### Table of minimum optical phonon frequency, Poisson's ratio and Young's modulus for crystals that contain nitrogen

The values below were calculated, not measured. They cover minimum optical phonon frequency, Poisson's ratio and Young's modulus for 9 crystals that contain nitrogen and were obtained with PET-OMAD-S in UPET.

```
crystal            min. optical phonon at Γ (cm⁻¹)  Poisson's ratio  Young's modulus (GPa)
GaIn2N3 (I-4m2)                               98.1           0.3131                    162
Al2GaIn3N6 (P3m1)                             50.9           0.3107                    177
LaHfN2 (R-3m)                                 80.0           0.2740                    239
MgZr2IN3 (P4/mmm)                             39.4           0.2706                    151
Ta2NbN3 (P-6)                                153.3           0.2537                    420
TaNbVN3 (Amm2)                               152.0           0.2266                    503
Sc5InN6 (P-3m1)                               90.2           0.2223                    327
Zr2Ti2C3N (R-3m)                             144.4           0.2081                    405
BNO4 (I-4)                                   294.2           0.1646                    247
```

A tendency showed between Young's modulus and minimum optical phonon frequency: the two mostly rose together. Against this tendency, LaHfN2 had a higher Young's modulus than GaIn2N3 (239 GPa and 162 GPa) but a lower minimum optical phonon frequency (80.0 cm⁻¹ and 98.1 cm⁻¹). A further case was recorded for TaNbVN3 and BNO4. Of the two, TaNbVN3 had the higher Young's modulus, at 503 GPa against 247 GPa. Its minimum optical phonon frequency, however, was lower: 152.0 cm⁻¹ for TaNbVN3 against 294.2 cm⁻¹ for BNO4. The highest minimum optical phonon frequency was found for BNO4, at 294.2 cm⁻¹. The lowest minimum optical phonon frequency was that of MgZr2IN3, at 39.4 cm⁻¹.